Below are 13 crystals of space group P3m1 with their elastic constant C44, elastic constant C33 and Young's modulus. The values come from PET-MAD-S 1.6 calculations in UPET.

```
crystal    C44 (GPa)  C33 (GPa)  Young's modulus (GPa)
HfTa2CN2      175.90     373.41                 311.95
CdCuS2         11.66     130.38                  48.61
CuAg2Sn        17.13     128.06                  47.93
Cu2ICl          9.85      83.23                  36.88
Al2InBAs4      33.82     177.58                 100.48
NbW3CN3       109.94     632.12                 359.89
ZrCuN2         36.68     370.55                 188.83
InBSb2         27.30     140.92                  71.49
TaRuN2          7.40     295.64                  83.79
GeSn2Pb        16.19      80.16                  50.56
Mg2PCl         11.38     109.45                  56.36
Al3AsPN        45.20     222.20                 118.78
Al2CuAu        46.57     204.87                  92.94
```

- The highest Young's modulus belongs to NbW3CN3 (359.89 GPa) and the lowest to Cu2ICl (36.88 GPa).
- The elastic constant C33 and the Young's modulus tend to rise together.
- Compare CdCuS2 with Mg2PCl: the elastic constant C33 is 130.38 GPa and 109.45 GPa respectively, so CdCuS2 has the higher elastic constant C33, yet its Young's modulus is lower (48.61 GPa against 56.36 GPa).